Change in volume per atom and maximum gap near the Fermi level for a set of point defects in crystals that contain tellurium

The change in volume per atom and maximum gap near the Fermi level in the following table are calculated values. They were obtained with rVV10 in the unnamed code for 12 point defects in crystals that contain tellurium.

```
crystal      crystal structure                      defect  change in volume (%)  max. gap near the Fermi level (eV)
InSbTe2S                   R3m  Br-doped, cell of 35 atoms                  2.22                                0.36
ScInTe3                 Cmc2_1   Y-doped, cell of 30 atoms                  1.43                                0.32
GeSb2Te4                   R3m   Y-doped, cell of 28 atoms                  0.52                                0.29
Sb2Te2Se                  R-3m  Hf-doped, cell of 35 atoms                  0.31                                0.30
WTe2                  P6_3/mmc                    5.56% Ti                  0.02                                0.68
GeSb2Te2S2                 R3m                    7.14% Cl                 -0.34                                0.49
ScGe2SbTe5                P3m1  Se-doped, cell of 36 atoms                 -0.76                                0.33
GeSb2Te2Se2                R3m  Cd-doped, cell of 28 atoms                 -1.25                                0.22
Sb2Te3                    R-3m  Ag-doped, cell of 35 atoms                 -1.65                                0.21
GeBi2Te4                   R3m                    6.25% As                 -2.11                                0.32
YSiTe3                   P-31m   P-doped, cell of 30 atoms                 -2.46                                0.60
BiTeF                   P6_3mc  As-doped, cell of 24 atoms                 -3.12                                0.63
```

No clear connection between the change in volume per atom and the maximum gap near the Fermi level can be seen in this table. With 2.22 %, the change in volume per atom of Br-doped InSbTe2S is the largest in this table. The change in volume per atom of As-doped BiTeF, -3.12 %, is the smallest.